Consider 9 point defects in crystals that contain tin. For each of them, substitution energy and distance to the site's neighbours were calculated with PET-MAD-S 1.6, using UPET, and the results are collected in the table.

```
crystal,crystal structure,defect,substitution energy (eV),mean distance to neighbours (Å)
Si3Ge2SnC2,P3m1,"Ga-doped, cell of 32 atoms",-0.7,2.084
In2Ag3Sn,P4/mmm,"Pb-doped, cell of 24 atoms",0.4,3.137
SnTe,rock salt,"P-doped, cell of 32 atoms",0.9,2.979
TiSn3S8,R-3m,"Nb-doped, cell of 48 atoms",-2.0,2.479
Si5SnC6,P3m1,"N-doped, cell of 36 atoms",-1.1,1.938
ZnSnAs2,I-42d,"Si-doped, cell of 32 atoms",0.1,2.419
AuSn,Cmcm,"Al-doped, −1.5% biaxial strain in the (11-20) plane, cell of 32 atoms",-0.3,2.688
In3Au4Sn3,P3m1,"Cu-doped, cell of 30 atoms",0.6,2.768
HfTiNi2Sn2,Pmn2_1,"In-doped, cell of 24 atoms",0.7,2.833
```

Next, set distance to the site's neighbours against substitution energy. On the whole, the crystals with a larger distance to the site's neighbours are those with a higher substitution energy. Pb-doped In2Ag3Sn runs against this trend. Its distance to the site's neighbours is larger than that of In-doped HfTiNi2Sn2 (3.137 Å against 2.833 Å), yet its substitution energy is lower (0.4 eV against 0.7 eV). We find a further exception in Nb-doped TiSn3S8 and Ga-doped Si3Ge2SnC2. Although Nb-doped TiSn3S8 has the larger distance to the site's neighbours of the two, 2.479 Å compared with 2.084 Å, its substitution energy (−2.0 eV) is lower than that of Ga-doped Si3Ge2SnC2 (−0.7 eV). At the top of the range stands Pb-doped In2Ag3Sn, with a distance to the site's neighbours of 3.137 Å. At the bottom stands N-doped Si5SnC6, with 1.938 Å.

For these neutral defects, the energies correspond to exchanging atoms with the pure elements.